Computed density of states near the Fermi level, mean nearest-neighbour distance and formation energy of crystals that contain barium

Below you will find 14 crystals that contain barium with their density of states near the Fermi level, mean nearest-neighbour distance and formation energy, all of them computed with PBE in VASP 6.6.1.

<table>
<tr><th>crystal</th><th>DOS within 0.2 eV of the Fermi level (states/eV per atom)</th><th>mean nearest-neighbour distance (Å)</th><th>formation energy (eV/atom)</th></tr>
<tr><td>BaSrNbO4 (I4mm)</td><td>0.4</td><td>2.207</td><td>−2.766</td></tr>
<tr><td>BaCr2As2 (I4/mmm)</td><td>0.7</td><td>2.659</td><td>−0.519</td></tr>
<tr><td>Ba3Sb (Fm-3m)</td><td>1.5</td><td>3.802</td><td>−0.302</td></tr>
<tr><td>Ba3Na2Sr3 (R3m)</td><td>1.4</td><td>4.132</td><td>0.060</td></tr>
<tr><td>BaNi2GePb (I4mm)</td><td>0.7</td><td>2.635</td><td>−0.296</td></tr>
<tr><td>Ba2NbFeO6 (P4/mmm)</td><td>0.2</td><td>2.163</td><td>−2.498</td></tr>
<tr><td>Ba2NbRuO6 (P4/mmm)</td><td>0.3</td><td>2.180</td><td>−2.381</td></tr>
<tr><td>Ba2TaPO6 (P4/mmm)</td><td>0.0</td><td>2.171</td><td>−2.449</td></tr>
<tr><td>BaGa4Ag3 (P4/mmm)</td><td>0.5</td><td>2.820</td><td>−0.192</td></tr>
<tr><td>Cs2BaHfS4 (P-3m1)</td><td>0.8</td><td>2.986</td><td>−1.271</td></tr>
<tr><td>BaIn4Sn3 (P4/mmm)</td><td>0.6</td><td>3.181</td><td>−0.170</td></tr>
<tr><td>BaSrZrNbO6 (P4mm)</td><td>0.2</td><td>2.225</td><td>−3.052</td></tr>
<tr><td>BaSn (Cmcm)</td><td>0.4</td><td>3.340</td><td>−0.703</td></tr>
<tr><td>BaAlCdSi2 (P3m1)</td><td>0.5</td><td>2.774</td><td>−0.118</td></tr>
</table>

There is a general tendency for the density of states near the Fermi level and the mean nearest-neighbour distance to rise together, though not in every case. BaCr2As2 and BaSn go against this. The density of states near the Fermi level of BaCr2As2 is higher (0.7 states/eV per atom against 0.4 states/eV per atom), but its mean nearest-neighbour distance is smaller than that of BaSn (2.659 Å against 3.340 Å). The same happens with BaNi2GePb and BaGa4Ag3. Although BaNi2GePb has a higher density of states near the Fermi level than BaGa4Ag3 (0.7 states/eV per atom versus 0.5 states/eV per atom), it has a mean nearest-neighbour distance of 2.635 Å, which is smaller than the 2.820 Å found for BaGa4Ag3. Of all the crystals here, Ba3Na2Sr3 has the largest mean nearest-neighbour distance (4.132 Å), while Ba2NbFeO6 has the smallest (2.163 Å).